**Crystals that contain tellurium: calculated elastic constant C13, elastic constant C44 and elastic constant C33**

We report the elastic constant C13, elastic constant C44 and elastic constant C33 of 11 crystals that contain tellurium, calculated at the optB88-vdW level with CP2K.

```
crystal            C13 (GPa)  C44 (GPa)  C33 (GPa)
NbWTe2Se2 (P3m1)        11.0          7         45
ReTe2 (P6_3/mmc)        11.2         11         40
ZrWTe2S2 (P-6m2)        15.2         11         52
WMoTe2Se2 (P-6m2)       11.2         13         43
WMo3Te8 (P-6m2)         11.1         13         40
MoTeS (P6_3mc)          13.6         15         57
ReTeS (R3m)             33.7         16         61
Bi2Te2Se (R-3m)         19.3         18         33
PdTe (NiAs type)        70.5         21        129
BiSbTeSe2 (R3m)         22.2         24         39
SnBiSbTe4 (R3m)         21.2         25         38
```

The elastic constant C13 is highest for PdTe, at 70.5 GPa, and lowest for NbWTe2Se2, at 11.0 GPa. In broad terms, the elastic constant C44 tends to be higher where the elastic constant C13 is higher. ZrWTe2S2 and WMoTe2Se2 run counter to this tendency. The elastic constant C13 of ZrWTe2S2 (15.2 GPa) exceeds that of WMoTe2Se2 (11.2 GPa), whereas the elastic constant C44 of ZrWTe2S2 (11 GPa) is lower than that of WMoTe2Se2 (13 GPa). A further exception is found for ReTeS and SnBiSbTe4: ReTeS has the higher elastic constant C13 of the two (33.7 GPa against 21.2 GPa), yet its elastic constant C44 (16 GPa) is lower than that of SnBiSbTe4 (25 GPa). Averaged over the 4 crystals that contain tungsten, the elastic constant C13 is 12.1 GPa. For the other crystals the mean is 27.4 GPa.